### Computed mean nearest-neighbour distance, density and maximum atomic spin moment for crystals of space group Pmmm

We calculated the mean nearest-neighbour distance, density and maximum atomic spin moment of 8 crystals of space group Pmmm with PBEsol, using VASP, and collected the results in the table.

| crystal | mean nearest-neighbour distance (Å) | density (g/cm³) | max. spin moment of an atom (μB) |
|---|---|---|---|
| Ti2NbVSe8 | 2.47 | 5.567 | 0.92 |
| Zr5CrN6 | 2.22 | 7.213 | 2.52 |
| MnNiPdPt | 2.63 | 13.030 | 3.49 |
| MnFe2Ni3 | 2.45 | 8.848 | 2.45 |
| LiLaVAs2 | 2.66 | 6.045 | 1.84 |
| Fe4Co4CO | 2.00 | 7.894 | 3.00 |
| Fe3CoNi8 | 2.45 | 9.111 | 2.80 |
| BaSrTiMnO6 | 2.09 | 5.990 | 2.61 |

Where the density is higher, the maximum atomic spin moment is usually larger too. Not every pair follows this. For MnFe2Ni3 and BaSrTiMnO6 the density is 8.848 g/cm³ and 5.990 g/cm³, and the maximum atomic spin moment is 2.45 μB and 2.61 μB, so MnFe2Ni3 has the higher density but the smaller maximum atomic spin moment. Among these crystals, Ti2NbVSe8 has the smallest maximum atomic spin moment (0.92 μB) and MnNiPdPt the largest (3.49 μB). Mean maximum atomic spin moment: 2.91 μB for the 3 crystals that contain nickel, 2.18 μB for all others.